## Computed mean nearest-neighbour distance and minimum direct gap of selected crystals of space group P6_3

This table reports calculated mean nearest-neighbour distance and minimum direct gap for 8 crystals of space group P6_3. The calculations used PBEsol in the unnamed plane-wave code. Unlike the other quantities, the mean atomic mass is obtained from the formula rather than from the calculations.

| crystal | mean nearest-neighbour distance (Å) | mean atomic mass (u) | minimum direct gap (eV) |
|---|---|---|---|
| InI3O9 | 1.85 | 49.2 | 3.27 |
| ScI3O9 | 1.85 | 43.8 | 3.38 |
| GaI3O9 | 1.85 | 45.7 | 3.18 |
| AlI3O9 | 1.84 | 42.4 | 3.23 |
| HfTiO4 | 1.83 | 48.4 | 4.09 |
| GeSnO4 | 1.77 | 42.6 | 2.56 |
| TiGeO4 | 1.75 | 30.7 | 4.36 |
| SiGeO4 | 1.64 | 27.5 | 4.42 |

The data show a tendency for the mean nearest-neighbour distance to be larger in crystals whose mean atomic mass is higher. HfTiO4 and ScI3O9 depart from this tendency. HfTiO4 has the higher mean atomic mass (48.4 u against 43.8 u), yet its mean nearest-neighbour distance (1.83 Å) is smaller than that of ScI3O9 (1.85 Å).